### Calculated change in volume per atom and distance to the site's neighbours for point defects in crystals that contain selenium

This page collects calculated values of change in volume per atom and distance to the site's neighbours for 13 point defects in crystals that contain selenium. All calculations were carried out in VASP with PBE+D3(BJ).

```
crystal      crystal structure                                          defect  change in volume (%)  mean distance to neighbours (Å)
HfSe2                CdI2 type   25% P, −1% biaxial strain in the (0001) plane                -4.092                             2.58
WMoSe3S                 Pmn2_1                                         16.7% P                -3.198                             2.42
HfSeS                     P3m1  25% Ga, +1% biaxial strain in the (0001) plane                -1.663                             2.58
TiSn2Se6                 P-3m1                                         4.17% P                -1.041                             2.44
WMoSe2S2                    Pm                                         12.5% N                -0.707                             1.99
TaSe2                 P6_3/mmc                      Cl-doped, cell of 24 atoms                -0.359                             2.59
InSb3Te3Se3                R3m                                        8.33% Sn                -0.300                             2.97
Ga4Te2SeS                 P3m1                                          25% Sn                 0.049                             2.91
SiSe2                   P2_1/c                                        3.12% Cl                 0.859                             2.59
TiSeS                     P3m1                      Br-doped, cell of 36 atoms                 1.081                             2.63
NbSeS                    P-6m2                      Te-doped, cell of 24 atoms                 1.265                             2.78
Sn3Se4S2                  P3m1                                        6.25% Bi                 1.827                             2.86
TaMoSe2S2                P-6m2                      Sb-doped, cell of 24 atoms                 3.538                             2.69
```

A larger distance to the site's neighbours usually goes with a larger change in volume per atom in this table. InSb3Te3Se3 with 8.33% Sn and Sb-doped TaMoSe2S2 run counter to this tendency. InSb3Te3Se3 with 8.33% Sn has the larger distance to the site's neighbours of the two, 2.97 Å against 2.69 Å, but a smaller change in volume per atom, -0.300 % against 3.538 %. The changes in volume per atom range from -4.092 % for HfSe2 with 25% P to 3.538 % for Sb-doped TaMoSe2S2.